### Crystals of three elements: formation energy, minimum direct gap and density from calculation

The values in the table are the formation energy, minimum direct gap and density of 12 crystals of three elements, each calculated with PBEsol in the unnamed code.

```
crystal           formation energy (eV/atom)  minimum direct gap (eV)  density (g/cm³)
Lu4Y2O9 (R3)                         −3.5629                     4.07              8.9
CdPb3Te4 (R-3m)                      −0.3426                     0.66              8.2
GaInN2 (Cm)                          −0.2388                     0.46              6.6
AlBiO3 (R-3)                         −2.1210                     3.36              6.5
Cs2PbO3 (Cmcm)                       −1.2635                     1.60              6.5
Zn3Hg2S5 (R3m)                       −0.5422                     0.30              5.8
Zn3CdTe4 (P-4m2)                     −0.3876                     1.01              5.8
KIn2Cl3 (Immm)                       −1.1730                     2.03              3.4
TiSi4C5 (I-4m2)                      −0.1698                     0.94              3.4
Al4SbP3 (Cm)                         −0.4179                     0.66              3.0
AlSiP3 (Pnma)                        −0.3468                     1.14              2.8
SiGeO4 (P-3m1)                       −2.1484                     3.83              2.4
```

Crystals with a larger minimum direct gap mostly had a lower formation energy. Not every pair followed this tendency. TiSi4C5 had the larger minimum direct gap (0.94 eV against 0.30 eV for Zn3Hg2S5), yet its formation energy was higher: −0.1698 eV/atom against −0.5422 eV/atom. No crystal in the table exceeded the minimum direct gap of Lu4Y2O9, which came to 4.07 eV, and none fell below the 0.30 eV of Zn3Hg2S5.